The table lists effective hole mass and minimum direct gap for 10 crystals that contain gallium. All values were calculated with PBE in SIESTA.

```
crystal            hole mass (mₑ)  minimum direct gap (eV)
ScAlGaInO6 (R3)              1.78                     2.93
AlGaIn2O6 (P-6m2)            1.77                     1.74
ScGa2N3 (Cm)                 0.83                     2.01
ScGaBN3 (P3m1)               0.69                     2.35
YGaN2 (R-3m)                 0.64                     1.57
AlGa2N3 (Cc)                 0.47                     2.35
Ga3AlN4 (R3m)                0.43                     1.97
GaAlP2 (R3m)                 0.25                     1.83
Ga4AsP3 (Amm2)               0.17                     1.09
Al3GaSb3As (Cm)              0.10                     0.33
```

The effective hole mass ranges from 0.10 mₑ for Al3GaSb3As to 1.78 mₑ for ScAlGaInO6. There is a tendency here. A larger minimum direct gap mostly means a larger effective hole mass. AlGa2N3 and AlGaIn2O6 are one exception. The minimum direct gap of AlGa2N3 is larger (2.35 eV against 1.74 eV). But its effective hole mass is smaller (0.47 mₑ against 1.77 mₑ). Group the crystals. 3 of them contain scandium, with a mean effective hole mass of 1.10 mₑ. The others give a mean of 0.55 mₑ.